We calculated the minimum direct gap and electron affinity of 10 films with (10-10) faces with PBE0@PBE in GPAW 26.7.0. The results are collected in the table. The structures used here had been relaxed with PBE in a previous step.

```
crystal,crystal structure,film,minimum direct gap (eV),electron affinity (eV)
Zn3CdO4(10-10),–,"11 Å, Cd at the surface",2.6,4.25
Cd3Te2Se(10-10),–,"12 Å, Se at the surface",2.4,3.98
Zn3Se2O(10-10),–,"10 Å, O at the surface",2.6,3.96
Al4InN5(10-10),–,"14 Å, In at the surface",2.4,3.51
ZnSe(10-10),–,"10 Å, Se at the surface",3.3,3.44
AlP(10-10),wurtzite,6.7 Å,3.6,3.32
Al2GaB3P3N3(10-10),P31m,4.8 Å,3.1,3.30
Zn3TeSe2(10-10),–,"10 Å, Te at the surface",2.6,3.21
Ca2PbF6(10-10),P-3m1,3.5 Å,7.0,2.87
Al5GaN6(10-10),P31m,9.4 Å,4.7,2.40
```

As a tendency, the minimum direct gap is smaller for the crystals with a larger electron affinity. ZnSe(10-10) does not follow this tendency: its electron affinity is larger than that of Zn3TeSe2(10-10) (3.44 eV compared with 3.21 eV), yet its minimum direct gap is larger (3.3 eV compared with 2.6 eV).